## Values of band gap and formation energy for a set of crystals of space group R3m that contain sulfur

For 15 crystals of space group R3m that contain sulfur, I calculated the band gap and formation energy with r2SCAN in VASP, and the results are in the table below. Only the mean atomic mass is not a result of the calculations, since it follows from the formula.

```
crystal       mean atomic mass (u)  band gap (eV)  formation energy (eV/atom)
Cu3AgGe4P4S4                  52.6            0.0                       -0.25
CuAg3Ge4P4S4                  58.1            0.0                       -0.17
Re3WTe4S4                    115.1            0.0                       -0.47
ZnIn4As4S                     85.6            0.2                       -0.45
Sn2Pb3Se4S                   120.7            0.2                       -0.56
CdGeTeS                       86.2            0.3                       -0.28
CuSiAsS                       49.7            0.4                       -0.37
BiSbS3                        85.4            0.5                        0.29
Mg2Zn3TeS4                    50.1            0.7                       -1.05
InCdPS                        72.6            1.1                       -0.57
IrHS2                         64.3            1.6                       -0.37
MgZn4SeS4                     49.3            2.2                       -1.08
Mg2Zn3Se4S                    59.3            2.3                       -1.12
Mg2Zn2SeS3                    44.3            2.4                       -1.27
Mg3CdSeS3                     45.1            2.9                       -1.40
```

In terms of formation energy, the range runs from -1.40 eV/atom for Mg3CdSeS3 up to 0.29 eV/atom for BiSbS3. On the whole, the band gap falls as the formation energy rises in this table.

Against this, BiSbS3 has a higher formation energy than Re3WTe4S4 (0.29 eV/atom against -0.47 eV/atom), while its band gap is larger: 0.5 eV against 0.0 eV. Likewise, IrHS2 has a higher formation energy than Sn2Pb3Se4S, -0.37 eV/atom against -0.56 eV/atom, but a larger band gap, 1.6 eV against 0.2 eV. A mean formation energy of -1.18 eV/atom holds for the 5 crystals that contain magnesium, compared with -0.32 eV/atom for the others.